For 12 crystals of three elements, band gaps were calculated with CP2K at the LDA level, and the results are collected below. The crystal structures used here had been relaxed beforehand with r2SCAN+D3(BJ). Mean atomic masses were taken from the formulas, not from the calculations.

| crystal | structure | band gap (eV) | mean atomic mass (u) |
|---|---|---|---|
| AlB5N6 | P-6m2 | 2.4 | 13.8 |
| ScB6N7 | Fmm2 | 1.5 | 14.8 |
| Sc3B5N8 | P3m1 | 0.0 | 18.8 |
| B5SbN6 | P3m1 | 0.0 | 21.7 |
| InB7P8 | Pmm2 | 0.0 | 27.4 |
| B2AsN | Amm2 | 0.5 | 27.6 |
| B5Sb3N8 | P3m1 | 0.0 | 33.2 |
| GaInO3 | Cmc2_1 | 1.5 | 46.5 |
| Ga3InS4 | P3m1 | 1.1 | 56.5 |
| ZrBrN | Pmmn | 1.7 | 61.7 |
| Ga3InSe4 | P3m1 | 0.4 | 80.0 |
| Ga3InTe4 | P3m1 | 0.3 | 104.3 |

Across these crystals, band gap does not follow mean atomic mass in any obvious way.